Listed below are 9 crystals that contain tellurium together with their effective electron masses, as calculated in VASP 6.6.1 at the LAK level. The geometries used here come from an earlier relaxation with PBE+D3(BJ). Unlike the other columns, the mean atomic mass is fixed by the formula and was not computed.

\begin{tabular}{lrr}
\hline
crystal & electron mass (mₑ) & mean atomic mass (u) \\
\hline
Al4TeSeS2 (P3m1) & 0.834 & 47 \\
Y4TeSeO4 (C2/m) & 2.396 & 63 \\
Mo2TeSe2S (R3m) & 0.690 & 85 \\
ScSbTeSe2 (R3m) & 0.574 & 90 \\
In4TeSeS2 (P3m1) & 0.142 & 91 \\
GaIn3TeSe3 (P3m1) & 0.121 & 97 \\
GaIn3TeSe3 (Cm) & 0.140 & 97 \\
MoTeSe (R3m) & 0.503 & 101 \\
MoTeSe (P6\_3mc) & 0.492 & 101 \\
\hline
\end{tabular}

As a general trend, a crystal with a larger effective electron mass tends to have a lower mean atomic mass. Compare MoTeSe (R3m) with In4TeSeS2. The effective electron mass is 0.503 mₑ for MoTeSe (R3m) and 0.142 mₑ for In4TeSeS2, so MoTeSe (R3m) has the larger effective electron mass, but its mean atomic mass is higher: 101 u against 91 u. The tendency fails too for MoTeSe (P6_3mc) relative to GaIn3TeSe3 (P3m1). The effective electron mass of MoTeSe (P6_3mc) is larger (0.492 mₑ and 0.121 mₑ respectively), but its mean atomic mass is higher (101 u and 97 u respectively). For the effective electron mass, the extremes are Y4TeSeO4 (2.396 mₑ) and GaIn3TeSe3 (P3m1) (0.121 mₑ), the former being the largest and the latter the smallest.